**Computed net spin moment per atom and degree of spin polarisation near the Fermi level for crystals that contain manganese**

The table lists the net spin moment per atom and degree of spin polarisation near the Fermi level of 10 crystals that contain manganese, calculated with PBEsol in Quantum ESPRESSO 7.5. Unlike the other columns, the mean atomic mass does not come from the calculations but from the formula.

\begin{tabular}{lrrrr}
\hline
crystal & structure & mean atomic mass (u) & net moment per atom (μB) & degree of spin polarisation (\%) \\
\hline
MnBeN2 & P6\_3/mmc & 22.99 & 0.250 & 97.61 \\
MnFeB2 & I-4m2 & 33.10 & 0.756 & 10.47 \\
LiMn2InO4 & Pmm2 & 36.95 & 1.236 & 54.58 \\
KMnCu3S4 & P-43m & 45.88 & 0.333 & 100.00 \\
LaMnO3 & cubic perovskite & 48.37 & 0.703 & 27.30 \\
Mn2NiSe2S & P3m1 & 59.76 & 1.294 & 28.40 \\
MnFe3NiPd & Pm & 64.60 & 1.593 & 9.74 \\
Mn3Pd3AsP2 & P-6 & 68.99 & 1.102 & 21.97 \\
MnNiSb & half-Heusler & 78.46 & 1.333 & 95.92 \\
Ta2MnCrW2 & C2/m & 139.42 & 0.144 & 18.66 \\
\hline
\end{tabular}

Sorting by mean atomic mass leaves the net spin moment per atom without a recognizable pattern. In the table, Ta2MnCrW2 has the smallest net spin moment per atom, 0.144 μB, and MnFe3NiPd the largest, 1.593 μB. Of the entries, 3 contain nickel. Their mean net spin moment per atom is 1.407 μB, compared with 0.646 μB for the remainder.

Synthesisability is outside the scope of these calculations, and some entries are hypothetical.